For each of 9 point defects in crystals that contain barium, the table lists the outward shift of the neighbours and maximum shift of a host atom. These are computed values, obtained with MACE-MPA-0 as implemented in MACE 0.3.16.

```
crystal    crystal structure                                       defect  mean outward shift of neighbours (Å)  max. shift of a host atom (Å)
BaWO4                 I4_1/a                 Ba vacancy, cell of 23 atoms                                 0.277                          0.819
BaPtP                  P2_13                  P vacancy, cell of 23 atoms                                 0.403                          0.406
Ba3N                P6_3/mcm                 Ba vacancy, cell of 23 atoms                                 0.368                          0.381
Ba2IrO4               I4/mmm                 Ir vacancy, cell of 34 atoms                                 0.231                          0.349
BaPdF4                I4/mcm                 Ba vacancy, cell of 23 atoms                                 0.216                          0.326
Ba3AlAs3                Cmce  As vacancy (next to 1 Al), cell of 27 atoms                                 0.057                          0.198
Ba2Sr7                 P-3m1                 Ba vacancy, cell of 35 atoms                                −0.175                          0.196
BaSnO3      cubic perovskite                 Ba vacancy, cell of 34 atoms                                 0.138                          0.151
Ba2ZrTaO6             P4/mmm                 Ba vacancy, cell of 29 atoms                                 0.071                          0.138
```

As a rule, the maximum shift of a host atom is larger where the outward shift of the neighbours is larger, though the rule is not strict. The tendency does not hold for the Ba vacancy in BaSnO3 and the As vacancy in Ba3AlAs3. With 0.138 Å against 0.057 Å, the Ba vacancy in BaSnO3 has the larger outward shift of the neighbours, but with 0.151 Å against 0.198 Å, its maximum shift of a host atom is smaller. The maximum shift of a host atom ranges from 0.138 Å for the Ba vacancy in Ba2ZrTaO6 to 0.819 Å for the Ba vacancy in BaWO4.